# Point defects in crystals that contain iron: maximum atomic spin moment and distance to the site's neighbours

We calculated the maximum atomic spin moment and distance to the site's neighbours of 9 point defects in crystals that contain iron with LDA, using the unnamed plane-wave code. The results are summarized in the table.

\begin{tabular}{lrrrr}
\hline
crystal & crystal structure & defect & max. spin moment of an atom (μB) & mean distance to neighbours (Å) \\
\hline
FeNiPt2 & P4/mmm & Pd-doped, cell of 32 atoms & 3.024 & 2.676 \\
MnFeNiPt & P4mm & Ag-doped, cell of 32 atoms & 2.901 & 2.630 \\
MnFe5Se6 & P-3m1 & Sb-doped, cell of 36 atoms & 2.877 & 2.533 \\
FeCoO4 & – & V-doped, sheet, cell of 36 atoms & 1.725 & 1.884 \\
Fe3CoB2 & Fmm2 & 16.7\% Mn, +1.6\% biaxial strain in the (010) plane & 1.625 & 2.436 \\
MnFe & CsCl type & 12.5\% Zn & 1.558 & 2.420 \\
FeS & – & 25\% Li, sheet & 0.719 & 2.236 \\
Fe7Mo6 & R-3m & 16.7\% V & 0.628 & 2.762 \\
TiFe2 & P6\_3/mmc & 25\% V & 0.523 & 2.699 \\
\hline
\end{tabular}

There is no clear connection between the maximum atomic spin moment and the distance to the site's neighbours of these crystals. The largest distance to the site's neighbours in the table belongs to Fe7Mo6 with 16.7% V, at 2.762 Å, and the smallest to V-doped FeCoO4, at 1.884 Å.